**Computed Debye temperature, longitudinal speed of sound and shear modulus across crystals that contain niobium**

For 15 crystals that contain niobium, the table gives Debye temperature, longitudinal speed of sound and shear modulus. The values come from MACE-MPA-0 calculations that I run in MACE.

| crystal | structure | elastic Debye temperature (K) | longitudinal speed of sound (km/s) | shear modulus (GPa) |
|---|---|---|---|---|
| Hf2TaNbC4 | P4/mmm | 612 | 7.1 | 213 |
| TaNb3C4 | Pmmm | 664 | 8.0 | 188 |
| HfNbCN | P4/mmm | 577 | 7.0 | 166 |
| NbAlFe2 | Heusler | 586 | 7.4 | 128 |
| TaNb7P8 | Fmm2 | 528 | 7.0 | 114 |
| Nb2PtSi2 | Immm | 433 | 6.3 | 99 |
| Ta4NbCr3C4 | Pm | 410 | 5.6 | 92 |
| TaNbMo2As8 | Pm | 406 | 5.6 | 85 |
| NbCoAgRh | Pmmm | 381 | 5.4 | 80 |
| Ba2HfNbO6 | Fm-3m | 449 | 6.0 | 80 |
| NbMo | Cmmm | 373 | 6.1 | 76 |
| TiTaNbNi9 | P4mm | 398 | 5.5 | 73 |
| NbMo | P4/mmm | 336 | 6.0 | 61 |
| Na2NbSbO6 | R3 | 390 | 5.1 | 34 |
| TiNb | Cmmm | 195 | 4.5 | 15 |

On the whole, the shear modulus rises with the Debye temperature: where the Debye temperature is higher, the shear modulus tends to be higher too. Compare Ba2HfNbO6 with Ta4NbCr3C4. The Debye temperature is 449 K for Ba2HfNbO6 and 410 K for Ta4NbCr3C4. The shear modulus is 80 GPa and 92 GPa. So Ba2HfNbO6 has the higher Debye temperature and yet the lower shear modulus.